**Crystals of space group P-6m2: computed Fermi velocity and mean nearest-neighbour distance**

For 10 crystals of space group P-6m2, the Fermi velocity and mean nearest-neighbour distance given here come from PBE calculations run in GPAW 26.7.0.

| crystal | mean Fermi velocity (×10⁵ m/s) | mean nearest-neighbour distance (Å) |
|---|---|---|
| HfAlW | 5.949 | 2.74 |
| Ir3Mo | 4.524 | 2.72 |
| TaCdSe2 | 4.111 | 2.71 |
| TaAlW | 4.720 | 2.70 |
| Mn2PI | 2.803 | 2.61 |
| Al2NiAg | 7.149 | 2.55 |
| Cu2SeO | 2.654 | 2.30 |
| HfNbCN | 5.814 | 2.17 |
| CdSiN2 | 4.033 | 2.14 |
| TiTaC2 | 5.811 | 2.12 |

HfAlW has the largest mean nearest-neighbour distance in the table (2.74 Å), and TiTaC2 has the smallest mean nearest-neighbour distance (2.12 Å). Sorting by Fermi velocity does not bring the mean nearest-neighbour distances into any clear order. TaCdSe2 and CdSiN2 have nearly the same Fermi velocity (4.111 ×10⁵ m/s and 4.033 ×10⁵ m/s) but clearly different mean nearest-neighbour distances (2.71 Å and 2.14 Å).